## Calculated longitudinal speed of sound and elastic constant C13 of crystals of space group R-3m

The table lists the longitudinal speed of sound and elastic constant C13 of 15 crystals of space group R-3m, calculated with SevenNet-0 in SevenNet.

| crystal | longitudinal speed of sound (km/s) | C13 (GPa) |
|---|---|---|
| MoB3 | 8.542 | 187.15 |
| AlCu | 5.250 | 95.82 |
| Zr3HfO8 | 7.074 | 185.30 |
| Al2Fe5 | 5.655 | 91.65 |
| Sc3InN4 | 7.388 | 104.44 |
| YSc4N5 | 8.388 | 119.35 |
| ZnBeS2 | 5.728 | 34.13 |
| Nb2SiC | 6.535 | 174.85 |
| TiSn3Te8 | 1.649 | 7.52 |
| Eu2TeSe | 3.095 | 26.90 |
| ZrPbN2 | 4.962 | 94.28 |
| Mg2Ti3GaO8 | 7.344 | 113.19 |
| DyScTe2 | 3.536 | 53.62 |
| Hf6AlC7 | 6.088 | 153.21 |
| NaInF4 | 4.440 | 34.10 |

The elastic constant C13 ranges from 7.52 GPa for TiSn3Te8 to 187.15 GPa for MoB3. The table shows a tendency for elastic constant C13 and longitudinal speed of sound to increase together: where the elastic constant C13 is higher, the longitudinal speed of sound is mostly higher. The tendency does not hold for Zr3HfO8 and YSc4N5. Although Zr3HfO8 has a higher elastic constant C13 (185.30 GPa, against 119.35 GPa for YSc4N5), its longitudinal speed of sound of 7.074 km/s is lower than the 8.388 km/s of YSc4N5.